Below are 8 crystals with the rock-salt structure with their Fermi velocity and maximum atomic spin moment, all computed with PBE using PySCF 2.15.1. Structures were relaxed beforehand with PBEsol.

| crystal | mean Fermi velocity (×10⁵ m/s) | max. spin moment of an atom (μB) |
|---|---|---|
| HoBi | 0.35 | 3.79 |
| PrN | 0.51 | 2.27 |
| DyAs | 0.67 | 5.06 |
| HoN | 0.88 | 3.95 |
| CrN | 2.27 | 2.44 |
| GdC | 4.44 | 7.19 |
| GdBi | 7.48 | 7.04 |
| GdS | 9.70 | 7.13 |

Sorting by Fermi velocity roughly sorts by maximum atomic spin moment as well, with larger maximum atomic spin moments mostly among crystals of higher Fermi velocity. Not every pair fits. Although the Fermi velocity of CrN is higher than that of DyAs (2.27 ×10⁵ m/s, 0.67 ×10⁵ m/s), its maximum atomic spin moment, 2.44 μB, is smaller than the 5.06 μB of DyAs.

The maximum atomic spin moment ranges from 2.27 μB for PrN to 7.19 μB for GdC. Crystals that contain gadolinium (3 in the table) average 7.12 μB in maximum atomic spin moment, while the others average 3.50 μB.